**Oxygen vacancies in crystals that contain oxygen: maximum shift of a host atom, gap between filled and empty levels, defect formation energy and outward shift of the neighbours**

We look at 8 oxygen vacancies in crystals that contain oxygen. Their maximum shift of a host atom, gap between filled and empty levels, defect formation energy and outward shift of the neighbours were calculated with r2SCAN. The code was VASP.

| crystal | crystal structure | defect | max. shift of a host atom (Å) | gap between filled and empty levels (eV) | defect formation energy (eV) | mean outward shift of neighbours (Å) |
|---|---|---|---|---|---|---|
| SrO | rock salt | O vacancy, cell of 31 atoms | 0.1 | 0.371 | 0.954 | 0.1 |
| Ta2O5 | C2/c | O vacancy (site 2 of 3), cell of 27 atoms | 0.2 | 0.584 | 2.352 | -0.1 |
| Cd2WMoO8 | P2 | O vacancy (site 1 of 4), cell of 23 atoms | 0.8 | 1.127 | 4.283 | -0.2 |
| HfSiGeSnO8 | I-4m2 | O vacancy (3-fold site), cell of 23 atoms | 0.4 | 1.576 | 3.823 | -0.4 |
| YTaSi2O8 | I-4 | O vacancy (site 2 of 2), cell of 23 atoms | 0.2 | 1.877 | 5.919 | -0.2 |
| Mg2ZnO3 | P2/m | O vacancy (site 4 of 4), cell of 47 atoms | 0.3 | 2.524 | 6.278 | 0.0 |
| Al2O3 | C2/m | O vacancy (site 3 of 3), cell of 29 atoms | 0.2 | 3.901 | 7.186 | -0.1 |
| NaHO | Pbcm | O vacancy, cell of 23 atoms | 1.0 | 4.693 | 3.969 | -1.0 |

As a rule, a larger maximum shift of a host atom comes with a smaller outward shift of the neighbours. The rule is not strict. The tendency does not hold for the O vacancy in Mg2ZnO3 and the O vacancy in YTaSi2O8. The maximum shift of a host atom is 0.3 Å for the O vacancy in Mg2ZnO3 and 0.2 Å for the O vacancy in YTaSi2O8. The outward shift of the neighbours is 0.0 Å for the O vacancy in Mg2ZnO3 and -0.2 Å for the O vacancy in YTaSi2O8, so larger for the O vacancy in Mg2ZnO3. Two conventions apply. The defects are neutral, and atoms are exchanged with the pure elements.